## Comparing crystals of space group C2/m by volume per atom, density and formation energy

In this example, SIESTA and PBEsol were used to calculate the volume per atom, density and formation energy for 12 crystals of space group C2/m, and the results are collected in the table below. One caution: a calculation like this cannot show that all of these crystals can be made, and some of them exist only on paper.

| crystal | volume per atom (Å³) | density (g/cm³) | formation energy (eV/atom) |
|---|---|---|---|
| SnPb4Te4S | 31.725 | 7.799 | -0.4178 |
| Sn2Pb2Te3Se | 31.480 | 7.343 | -0.3935 |
| Sr2TaAlTe6 | 31.217 | 6.111 | -0.7116 |
| Ge3SnSe4 | 23.366 | 5.796 | -0.3371 |
| Cd13Fe | 19.240 | 9.353 | 0.0432 |
| Zr6As5C | 18.714 | 6.906 | -1.1345 |
| Au4PBrO4 | 16.109 | 9.924 | 0.2372 |
| Y2ScGaN4 | 12.594 | 5.744 | -1.6047 |
| Hf3WO8 | 12.133 | 9.664 | -3.1069 |
| Na5LiF6 | 11.754 | 2.777 | -2.9512 |
| Zr7NbN8 | 11.702 | 7.481 | -2.0824 |
| TiNbN2 | 10.006 | 7.003 | -1.7985 |

One trend stands out: when the volume per atom is larger, the formation energy is in most cases higher too. Exceptions do occur, such as SnPb4Te4S compared with Au4PBrO4. With 31.725 Å³ against 16.109 Å³, SnPb4Te4S has the larger volume per atom, but its formation energy (-0.4178 eV/atom) is lower than that of Au4PBrO4 (0.2372 eV/atom).